Recorded below are the maximum shift of a host atom and defect formation energy of 14 point defects in crystals that contain sulfur. Every value was calculated with PET-OMat-S using UPET.

```
crystal      crystal structure                                                                        defect  max. shift of a host atom (Å)  defect formation energy (eV)
Ge3TeSeS                    Cm  Te interstitial, −1.5% biaxial strain in the (11-20) plane, cell of 25 atoms                           3.49                         2.062
MgZn3Se2S2                P3m1                                             Se interstitial, cell of 33 atoms                           0.97                         1.954
V2SiS2N2                 P-6m2                                             Si interstitial, cell of 29 atoms                           0.48                         6.274
AlGaIn2S6                   R3                                             Li interstitial, cell of 31 atoms                           0.37                        -1.423
GeS2                     I-42d                                            S-on-Ge antisite, cell of 24 atoms                           0.55                         3.744
InCo3SnS2                 R-3m                                           Co-on-In antisite, cell of 28 atoms                           0.04                         2.495
MgCd2S3                   P3m1                           S vacancy (next to 1 Cd and 3 Mg), cell of 23 atoms                           0.83                         3.548
Zn2CdS3                   P3m1                                    Zn vacancy (site 1 of 2), cell of 23 atoms                           0.20                         3.982
Zr2TiSnS8                 C2/m                           S vacancy (next to 1 Sn and 2 Zr), cell of 23 atoms                           0.46                         1.198
RuS2                      Pa-3                                                   S vacancy, cell of 23 atoms                           0.24                         2.418
Sn2Pb5Se3S4               Imm2                                              H interstitial, cell of 29 atoms                           0.37                         1.413
FeRuS4                    P2/m  Fe-on-Ru antisite, +1.5% biaxial strain in the (010) plane, cell of 24 atoms                           0.07                         0.011
Zn3HgS4                   P3m1                             Hg-on-Zn antisite (site 1 of 6), cell of 48 atoms                           0.22                         1.423
Cu3PS4                  Pmn2_1                                              H interstitial, cell of 33 atoms                           0.59                         1.151
```

No crystal in the table exceeds the Te interstitial in Ge3TeSeS in maximum shift of a host atom (3.49 Å), and none falls below the Co-on-In antisite in InCo3SnS2 (0.04 Å). Between maximum shift of a host atom and defect formation energy the table reveals no consistent trend. All defects are taken as neutral, with energies given for exchange of atoms with the pure elements.